Numerical results for silicon interstitials in crystals that contain silicon: defect formation energy and maximum shift of a host atom

The table lists the calculated defect formation energy and maximum shift of a host atom of 9 silicon interstitials in crystals that contain silicon. All values were obtained with PET-MAD-S 1.6 in UPET.

| crystal | crystal structure | defect | defect formation energy (eV) | max. shift of a host atom (Å) |
|---|---|---|---|---|
| SiGe | Cm | Si interstitial, cell of 37 atoms | 4.028 | 0.165 |
| TaSi4C5 | P3m1 | Si interstitial, cell of 41 atoms | 4.123 | 0.251 |
| Hf2PtIrSi2 | Pmc2_1 | Si interstitial, cell of 25 atoms | 4.469 | 0.419 |
| Si2GeSn | R3m | Si interstitial, cell of 29 atoms | 3.186 | 0.750 |
| CaSi2 | R-3m | Si interstitial, cell of 25 atoms | 2.403 | 1.314 |
| Pt4Si3Ge | Pmc2_1 | Si interstitial, cell of 33 atoms | 3.241 | 1.746 |
| SiGeS4 | I-4 | Si interstitial, cell of 31 atoms | 2.465 | 1.823 |
| Si3Ge4Sn | P3m1 | Si interstitial, cell of 33 atoms | 3.097 | 1.935 |
| TaSiC2 | P3m1 | Si interstitial, cell of 37 atoms | 2.187 | 2.122 |

In the table, the defect formation energy of the Si interstitial in Hf2PtIrSi2 (4.469 eV) is the highest, and that of the Si interstitial in TaSiC2 (2.187 eV) the lowest. Ordering the crystals by defect formation energy shows that the maximum shift of a host atom is generally smaller where the defect formation energy is higher. Compared with the Si interstitial in SiGe, the Si interstitial in Hf2PtIrSi2 has a higher defect formation energy (4.469 eV against 4.028 eV) but a maximum shift of a host atom that is larger (0.419 Å against 0.165 Å). This pair runs against the tendency. The defect formation energy of the Si interstitial in Si2GeSn, 3.186 eV, is close to that of the Si interstitial in Pt4Si3Ge, 3.241 eV. Their maximum shifts of a host atom differ clearly: 0.750 Å against 1.746 Å. Defect energies are given for neutral defects, with atoms exchanged with the pure elements.